## Calculated transverse speed of sound and elastic constant C13 of crystals of space group R-3m

Using UPET at the PET-OMat-S level, we obtain the transverse speed of sound and elastic constant C13 of 9 crystals of space group R-3m, listed in the table.

```
crystal  transverse speed of sound (km/s)  C13 (GPa)
ZnSnSe2                               1.6         42
In2AsP                                2.1         45
GaInN2                                2.9         83
Hf2PN                                 3.1        122
ScNbC2                                5.3        121
InAgSe2                               1.6         44
Zr5CN4                                4.4        154
ZnSnS2                                1.8         51
ZnSnTe2                               1.5         31
```

Sorting by elastic constant C13, we find that the transverse speed of sound mostly rises along with it. A comparison of Hf2PN and ScNbC2 runs against this tendency. Hf2PN has the higher elastic constant C13 of the two (122 GPa against 121 GPa), while its transverse speed of sound (3.1 km/s) is lower than that of ScNbC2 (5.3 km/s). The elastic constant C13 barely separates Hf2PN (122 GPa) from ScNbC2 (121 GPa), while the transverse speed of sound does: 3.1 km/s against 5.3 km/s.